## Calculated band gaps for crystals that contain cadmium

This table collects calculated band gaps for 9 crystals that contain cadmium. The calculations used mBJ and were carried out in VASP. All structures had previously been relaxed with PBEsol. No calculation is needed for the mean atomic mass, which is fixed by the formula.

<table>
<tr><th>crystal</th><th>structure</th><th>mean atomic mass (u)</th><th>band gap (eV)</th></tr>
<tr><td>CdH2O2</td><td>Cm</td><td>29.3</td><td>4.11</td></tr>
<tr><td>CdCN2</td><td>R-3m</td><td>38.1</td><td>3.92</td></tr>
<tr><td>CdSb2O6</td><td>P-31m</td><td>50.2</td><td>3.67</td></tr>
<tr><td>Zn3CdS4</td><td>P-43m</td><td>54.6</td><td>3.39</td></tr>
<tr><td>GaCd2AgO4</td><td>P2/m</td><td>58.3</td><td>0.63</td></tr>
<tr><td>Cd4SiS6</td><td>Cc</td><td>60.9</td><td>3.00</td></tr>
<tr><td>MgCd3S4</td><td>R3m</td><td>61.2</td><td>2.90</td></tr>
<tr><td>ZnBe2Cd3Se6</td><td>P1</td><td>74.5</td><td>2.58</td></tr>
<tr><td>Cd4Hg4SeS7</td><td>Pm</td><td>97.2</td><td>1.30</td></tr>
</table>

Ranked by band gap, the crystals largely fall in the reverse order in mean atomic mass, but the match is not exact. MgCd3S4 is an exception to this: its band gap is larger than that of GaCd2AgO4 (2.90 eV against 0.63 eV), yet its mean atomic mass is higher (61.2 u against 58.3 u).